# Table of mean nearest-neighbour distance and surface energy: films with (11-20) faces that contain cobalt

The table below lists the mean nearest-neighbour distance and surface energy of 9 films with (11-20) faces that contain cobalt, all calculated with MACE-MPA-0 in MACE.

| crystal | crystal structure | film | mean nearest-neighbour distance (Å) | surface energy (J/m²) |
|---|---|---|---|---|
| CoCuSn2(11-20) | P-3m1 | 6.0 Å | 2.5467 | 0.995 |
| AlCoAg(11-20) | P3m1 | 7.0 Å | 2.4381 | 1.107 |
| Co2NiSi6(11-20) | P-3m1 | 3.8 Å | 2.3002 | 1.508 |
| CoPd(11-20) | R-3m | 7.9 Å | 2.5113 | 1.655 |
| AlCo(11-20) | R-3m | 8.0 Å | 2.4194 | 1.826 |
| AlCoNi(11-20) | P3m1 | 3.9 Å | 2.3738 | 1.834 |
| CoPt(11-20) | R-3m | 8.1 Å | 2.5468 | 2.074 |
| CoRh(11-20) | WC type | 6.6 Å | 2.4696 | 2.317 |
| CoW(11-20) | WC type | 6.7 Å | 2.4786 | 2.696 |

The surface energies range from 0.995 J/m² for CoCuSn2(11-20) to 2.696 J/m² for CoW(11-20). The surface energies and mean nearest-neighbour distances listed here do not follow each other in any evident way.